LDA calculations in FLEUR gave the Drude plasma energy and product of resistivity and mean free path listed here for 10 crystals of two elements. Structures come from an earlier relaxation with PBEsol. Unlike the other columns, the mean atomic mass is taken from the formula.

| crystal | Drude plasma energy (eV) | mean atomic mass (u) | resistivity × mean free path (×10⁻¹⁶ Ω m²) |
|---|---|---|---|
| ScAs (rock salt) | 3.1 | 60 | 37.471 |
| ZrH2 (I4/mmm) | 3.7 | 31 | 19.148 |
| AlCo (CsCl type) | 4.1 | 43 | 16.509 |
| ZrAl (P4/mmm) | 5.4 | 59 | 9.456 |
| CuIr (WC type) | 6.1 | 128 | 6.362 |
| AgPt (P4/mmm) | 6.9 | 151 | 8.222 |
| CuPt (R-3m) | 7.1 | 129 | 7.982 |
| LiAg (R-3m) | 7.7 | 57 | 8.848 |
| WMo (CsCl type) | 7.8 | 140 | 6.788 |
| AlIn (P4/mmm) | 11.8 | 71 | 5.762 |

AlIn tops the table in Drude plasma energy with 11.8 eV, while ScAs is at the bottom with 3.1 eV. Where the product of resistivity and mean free path is larger, the Drude plasma energy is usually lower. Not all crystals follow this. LiAg has a larger product of resistivity and mean free path than CuIr (8.848 ×10⁻¹⁶ Ω m² against 6.362 ×10⁻¹⁶ Ω m²) but a higher Drude plasma energy (7.7 eV against 6.1 eV).